## Results for crystals of space group P4/mmm that contain nitrogen: lattice parameter c, density and bulk modulus

I ran rev-vdW-DF2 calculations in CP2K 2026.2 for 6 crystals of space group P4/mmm that contain nitrogen, and the table gives the resulting lattice parameter c, density and bulk modulus. The mean atomic mass did not need a calculation and simply followed from the chemical formula.

```
crystal  mean atomic mass (u)  c (Å)  density (g/cm³)  bulk modulus (GPa)
TiNbCN                  41.70  4.372              6.6                 298
TiNbN2                  42.20  4.343              6.8                 298
TiMoN2                  42.96  4.299              7.2                 310
ZrNbCN                  52.54  4.517              7.4                 270
HfTiN2                  63.59  4.386              9.9                 274
HfNbCN                  74.35  4.477             10.7                 292
```

Of all the crystals in the table, TiMoN2 came out with the highest bulk modulus, 310 GPa, while ZrNbCN came out with the lowest bulk modulus, 270 GPa. There was a general tendency for a larger lattice parameter c to go with a lower bulk modulus. One exception was HfNbCN: its lattice parameter c was larger than that of HfTiN2 (4.477 Å against 4.386 Å), yet its bulk modulus was higher (292 GPa against 274 GPa). Down one group, the bulk modulus did not move consistently in one direction, as the series TiNbCN 298 GPa, ZrNbCN 270 GPa, HfNbCN 292 GPa showed. Whether all of these crystals can be made was not something the calculations could show, and a few exist only on paper.